Listed below are 13 crystals of space group P-3m1 that contain nitrogen together with their formation energy, longitudinal speed of sound and lattice parameter a, each obtained from a PBE calculation in VASP 6.6.1.

| crystal | formation energy (eV/atom) | longitudinal speed of sound (km/s) | a (Å) |
|---|---|---|---|
| Zn2PbN2 | 0.37 | 4.54 | 3.5461 |
| LaIn2N3 | −0.22 | 5.24 | 3.5223 |
| GaIn2N3 | 0.26 | 5.87 | 3.2294 |
| YIn2N3 | −0.38 | 6.05 | 3.4074 |
| Y2InN3 | −1.06 | 6.45 | 3.4529 |
| Li2SnN2 | −0.27 | 6.64 | 3.2909 |
| AlIn2N3 | −0.08 | 6.71 | 3.1788 |
| ScGaInN3 | −0.50 | 6.91 | 3.1938 |
| YScInN3 | −1.08 | 7.13 | 3.3559 |
| ScInN2 | −0.79 | 7.22 | 3.2678 |
| ScAlInN3 | −0.84 | 7.94 | 3.1411 |
| Ti2MoN3 | −1.21 | 8.60 | 2.9889 |
| Ti3CN2 | −1.48 | 10.03 | 3.0248 |

There is a general tendency for the longitudinal speed of sound to be lower where the formation energy is higher, although the pattern is not strict. One departure from the trend involves AlIn2N3 and YIn2N3. The formation energy is −0.08 eV/atom for AlIn2N3 and −0.38 eV/atom for YIn2N3, whereas the longitudinal speed of sound is 6.71 km/s and 6.05 km/s respectively, so the longitudinal speed of sound of AlIn2N3 is higher despite its higher formation energy.